Work function, mean nearest-neighbour distance and net spin moment per atom of films with (101) faces

Each of the 8 films with (101) faces in the table has its work function, mean nearest-neighbour distance and net spin moment per atom listed, as calculated with PBE in VASP 6.6.1.

| crystal | crystal structure | film | work function (eV) | mean nearest-neighbour distance (Å) | net moment per atom (μB) |
|---|---|---|---|---|---|
| GdFe2Sb2(101) | I4/mmm | 7.5 Å | 4.59 | 2.55 | 2.411 |
| FeNi(101) | P4/mmm | 12.3 Å | 4.86 | 2.49 | 1.662 |
| BaCr2As2(101) | I4/mmm | 3.9 Å | 3.88 | 2.61 | 1.600 |
| EuCo2Si2(101) | I4/mmm | 3.6 Å | 4.70 | 2.35 | 1.341 |
| LaMn2Ge2(101) | I4/mmm | 11.4 Å | 4.43 | 2.56 | 1.000 |
| Co2B(101) | I4/mcm | 4.8 Å | 4.73 | 2.06 | 0.705 |
| Ni2Pd(101) | I4/mmm | 12.9 Å | 4.67 | 2.47 | 0.577 |
| CaCo2As2(101) | I4/mmm | 3.7 Å | 4.48 | 2.37 | 0.000 |

The mean nearest-neighbour distance and the work function tend to move in opposite directions: a larger mean nearest-neighbour distance usually comes with a smaller work function. Compare FeNi(101) with EuCo2Si2(101). With 2.49 Å, FeNi(101) has a larger mean nearest-neighbour distance than EuCo2Si2(101) (2.35 Å), and still its work function of 4.86 eV is larger than that of EuCo2Si2(101), which is 4.70 eV. BaCr2As2(101) tops the table in mean nearest-neighbour distance with 2.61 Å, while Co2B(101) comes last with 2.06 Å.